The table below lists the minimum optical phonon frequency and mean nearest-neighbour distance of 11 crystals with the Heusler structure. All values were calculated with PBEsol in VASP.

```
crystal	min. optical phonon at Γ (cm⁻¹)	mean nearest-neighbour distance (Å)
NbGaFe2	219.39	2.5297
LiAl2Pd	198.81	2.6187
LiGaPd2	146.91	2.5844
LiIn2Rh	141.54	2.7829
Ni2ReSn	127.71	2.6059
Ni2SiGe	125.53	2.4851
Cu2AgSn	120.85	2.7100
LiTiAg2	95.56	2.7393
InRu2W	93.65	2.7090
LiIn2Bi	77.63	3.2378
Sc2AgAu	56.92	2.9154
```

- The table suggests an inverse connection between minimum optical phonon frequency and mean nearest-neighbour distance. Crystals with a higher minimum optical phonon frequency usually show a smaller mean nearest-neighbour distance.
- The tendency does not hold for every pair. Compare LiAl2Pd and Ni2SiGe: LiAl2Pd has the higher minimum optical phonon frequency (198.81 cm⁻¹ against 125.53 cm⁻¹), while its mean nearest-neighbour distance is larger (2.6187 Å against 2.4851 Å).
- A further exception concerns LiIn2Rh and InRu2W: LiIn2Rh has the higher minimum optical phonon frequency (141.54 cm⁻¹ against 93.65 cm⁻¹), yet its mean nearest-neighbour distance is larger than that of InRu2W (2.7829 Å against 2.7090 Å).